## Mean nearest-neighbour distance and density of states near the Fermi level in crystals of space group R3m that contain carbon

Calculations with PBEsol in VASP 6.6.1 provide the mean nearest-neighbour distance and density of states near the Fermi level of the 15 crystals of space group R3m that contain carbon compiled below.

| crystal | mean nearest-neighbour distance (Å) | DOS within 0.2 eV of the Fermi level (states/eV per atom) |
|---|---|---|
| TaNbMoC2 | 2.1465 | 0.51 |
| Hf2Nb2VC5 | 2.2087 | 0.34 |
| Zr4HfCN4 | 2.2659 | 0.32 |
| ZrSi4Ge2C3 | 2.1023 | 0.32 |
| ScNbCS | 2.3116 | 0.31 |
| Si5GeC2 | 2.0739 | 0.24 |
| ZrHfCN | 2.2805 | 0.24 |
| Si3Ge4Pb2C | 2.3272 | 0.23 |
| LaB3C3 | 1.6801 | 0.22 |
| Ge5Sn4C | 2.4219 | 0.20 |
| CdSiTeC | 2.1101 | 0.19 |
| GePb3C4 | 2.0908 | 0.17 |
| Si3GeSnC3 | 1.9807 | 0.14 |
| Ge2C3 | 1.7978 | 0.13 |
| In2TeC | 2.3617 | 0.02 |

No clear relation between density of states near the Fermi level and mean nearest-neighbour distance is apparent in this table. TaNbMoC2 has the highest density of states near the Fermi level in the table (0.51 states/eV per atom), and In2TeC the lowest density of states near the Fermi level (0.02 states/eV per atom).

Whether each of these crystals can actually be made is not shown by such calculations. Some are known only on paper.